Crystals that contain nitrogen: volume per atom, transverse speed of sound and estimated Vickers hardness

This table lists the volume per atom, transverse speed of sound and estimated Vickers hardness of 9 crystals that contain nitrogen. We calculate all values with SevenNet-l3i5 in SevenNet 0.13.0.

<table>
<tr><th>crystal</th><th>structure</th><th>volume per atom (Å³)</th><th>transverse speed of sound (km/s)</th><th>estimated Vickers hardness (GPa)</th></tr>
<tr><td>InN</td><td>wurtzite</td><td>16.1</td><td>2.8</td><td>7.6</td></tr>
<tr><td>Ga2InN3</td><td>P6_3mc</td><td>13.2</td><td>3.4</td><td>10.8</td></tr>
<tr><td>Ga3AsPN</td><td>P3m1</td><td>18.6</td><td>2.5</td><td>4.7</td></tr>
<tr><td>AlGa5P5N</td><td>Cm</td><td>18.9</td><td>3.1</td><td>5.9</td></tr>
<tr><td>B4PN3</td><td>P-43m</td><td>7.0</td><td>7.6</td><td>29.6</td></tr>
<tr><td>Ga6PN5</td><td>Cm</td><td>12.9</td><td>3.5</td><td>10.1</td></tr>
<tr><td>GaInAsN</td><td>Pm</td><td>19.2</td><td>2.0</td><td>3.4</td></tr>
<tr><td>Sn3N4</td><td>I-43d</td><td>15.7</td><td>2.7</td><td>6.8</td></tr>
<tr><td>Si3Ge3N8</td><td>C2</td><td>10.6</td><td>5.1</td><td>18.0</td></tr>
</table>

The table's highest transverse speed of sound belongs to B4PN3 (7.6 km/s), its lowest to GaInAsN (2.0 km/s). In most cases, a crystal whose estimated Vickers hardness is higher also has a higher transverse speed of sound. InN and AlGa5P5N run against this tendency: InN has the higher estimated Vickers hardness (7.6 GPa against 5.9 GPa), yet its transverse speed of sound is lower (2.8 km/s against 3.1 km/s). Averaged over the 5 crystals that contain gallium, the transverse speed of sound comes to 2.9 km/s. The other crystals give a mean of 4.5 km/s.